**Crystals that contain potassium: density, volume per atom and band gap**

The table below lists the density, volume per atom and band gap of 11 crystals that contain potassium, calculated with PBE+D3(BJ) in VASP.

```
crystal  structure  density (g/cm³)  volume per atom (Å³)  band gap (eV)
K16Na         Pmm2              0.9                 67.32            0.0
KGe2          Cmmm              3.7                 27.62            0.0
KS8           Pmmm              2.1                 26.29            0.0
KCl      rock salt              2.0                 30.77            5.2
KI       CsCl type              3.6                 38.02            3.4
KF       rock salt              2.5                 19.12            6.2
KI       rock salt              3.2                 42.94            4.0
KP2      CdI2 type              2.4                 23.34            0.0
KGe2        P4/mmm              2.8                 36.02            0.0
KI       NiAs type              3.2                 43.22            3.9
KBr      rock salt              2.8                 35.58            4.5
```

In the sequence KF 6.2 eV, KCl 5.2 eV, KBr 4.5 eV, KI (rock salt) 4.0 eV, only one element changes, descending its group, and the band gap goes down each time. The band gap and the volume per atom show no clear relation in this table.